## Table of density, density of states near the Fermi level, band gap and mean nearest-neighbour distance: crystals of space group R3m that contain oxygen

The table below gives the density, density of states near the Fermi level, band gap and mean nearest-neighbour distance of 10 crystals of space group R3m that contain oxygen. All values were calculated with PBE in VASP.

| crystal | density (g/cm³) | DOS within 0.2 eV of the Fermi level (states/eV per atom) | band gap (eV) | mean nearest-neighbour distance (Å) |
|---|---|---|---|---|
| ZrNbPb2O6 | 8.06 | 0.4 | 0.00 | 2.15 |
| V3IrO6 | 3.48 | 0.6 | 0.00 | 1.76 |
| Zn4CuO5 | 5.48 | 0.3 | 0.00 | 1.99 |
| RuPbO3 | 9.23 | 0.5 | 0.00 | 2.09 |
| ZnCoTeO | 6.56 | 0.5 | 0.00 | 2.10 |
| V3CrO6 | 2.66 | 0.5 | 0.00 | 1.75 |
| RuBiO3 | 8.85 | 0.5 | 0.00 | 2.07 |
| LiTiO2 | 3.80 | 0.4 | 0.00 | 2.07 |
| MnFeAs2O6 | 4.51 | 0.2 | 0.00 | 1.87 |
| FeAgTeO | 6.49 | 0.7 | 0.00 | 2.45 |

The largest mean nearest-neighbour distance in the table belongs to FeAgTeO, at 2.45 Å. The smallest belongs to V3CrO6, at 1.75 Å. Crystals with a larger mean nearest-neighbour distance mostly have a higher density as well. The tendency does not hold for FeAgTeO and RuPbO3. With 2.45 Å against 2.09 Å, FeAgTeO has the larger mean nearest-neighbour distance, but with 6.49 g/cm³ against 9.23 g/cm³, its density is lower. We also find the tendency broken for ZnCoTeO relative to RuBiO3. Even though the mean nearest-neighbour distance of ZnCoTeO is larger (2.10 Å, against 2.07 Å for RuBiO3), the computed density of ZnCoTeO, 6.56 g/cm³, is lower than the 8.85 g/cm³ obtained for RuBiO3. Calculations of this kind do not show whether all of these crystals can be made, and some of them exist only on paper.